**Films with (001) faces and their calculated ionisation energy, band gap and electron affinity**

Below are the ionisation energy, band gap and electron affinity of 8 films with (001) faces. They were calculated with HSEsol. The program was VASP. The crystal structures had been relaxed beforehand with a different method, PBEsol.

```
crystal         crystal structure                     film  ionisation energy (eV)  band gap (eV)  electron affinity (eV)
LiCl(001)               rock salt                   10.1 Å                    8.07            7.1                     1.0
BeO(001)                 P4_2/mnm                    6.7 Å                    8.20            6.9                     1.4
SrS(001)                        –  15 Å, Sr at the surface                    5.25            3.3                     1.9
K2In3I5(001)                    –   12 Å, K at the surface                    4.82            2.6                     2.2
HfGeO4(001)                  P2/c                    9.9 Å                    6.95            4.3                     2.7
AlGaCu2O4(001)               Pnnm                    7.3 Å                    5.67            2.4                     3.2
In3Tl2I5(001)                   –  12 Å, Tl at the surface                    5.41            2.0                     3.4
InI(001)                        –  12 Å, In at the surface                    5.51            2.0                     3.6
```

The 3 crystals that contain indium have a mean band gap of 2.2 eV. The remaining crystals have a mean of 4.8 eV. The table shows a tendency. The electron affinity mostly falls as the band gap grows. Compare HfGeO4(001) with SrS(001). The band gap is larger for HfGeO4(001) (4.3 eV against 3.3 eV). The electron affinity is larger for HfGeO4(001) (2.7 eV against 1.9 eV). This runs against the tendency.